## Table of Debye temperature, mean nearest-neighbour distance and Poisson's ratio for crystals that contain oxygen

Calculations with PBEsol, performed in VASP, provide the Debye temperature, mean nearest-neighbour distance and Poisson's ratio of 16 crystals that contain oxygen, which are shown in the table.

```
crystal            elastic Debye temperature (K)  mean nearest-neighbour distance (Å)  Poisson's ratio
Zn3CdO4 (P3m1)                            325.90                                1.988            0.389
BaSn2PbO6 (Amm2)                          421.59                                2.170            0.266
W3GeO8 (Immm)                             488.50                                1.927            0.328
Zn2GeSn2O8 (C2/m)                         311.34                                1.946            0.276
Si2GeSnO8 (Pmmm)                          781.21                                1.826            0.263
Mg4SeO3 (Pm-3m)                           651.62                                2.324            0.211
Na2AlGaO4 (C2/m)                          687.00                                2.056            0.234
SrNi2O6 (P-31m)                           420.34                                1.901            0.344
GeO2 (Cc)                                 241.54                                1.746            0.289
Lu2NbAlO7 (Cm)                            375.70                                1.880            0.339
Ba6GeO8 (Fm-3m)                           320.81                                2.354            0.295
Li6PIO5 (F-43m)                           501.94                                1.876            0.249
InCu7O4 (C2/m)                            138.89                                1.881            0.468
CaMo2PbO8 (I-4)                           323.91                                1.902            0.324
SrCaMn2O6 (Fm-3m)                         692.03                                2.034            0.258
SrCaO2 (R-3m)                             521.61                                2.456            0.233
```

The values of Debye temperature span the interval between InCu7O4, at 138.89 K, and Si2GeSnO8, at 781.21 K. A higher Poisson's ratio usually goes together with a lower Debye temperature in this table. The comparison of SrNi2O6 with Zn2GeSn2O8 runs against this pattern. Although SrNi2O6 has a higher Poisson's ratio (0.344 versus 0.276), its Debye temperature of 420.34 K is higher than that of Zn2GeSn2O8 (311.34 K). A similar Poisson's ratio does not guarantee a similar Debye temperature. For BaSn2PbO6 the two values are 0.266 and 421.59 K, and for Si2GeSnO8 they are 0.263 and 781.21 K.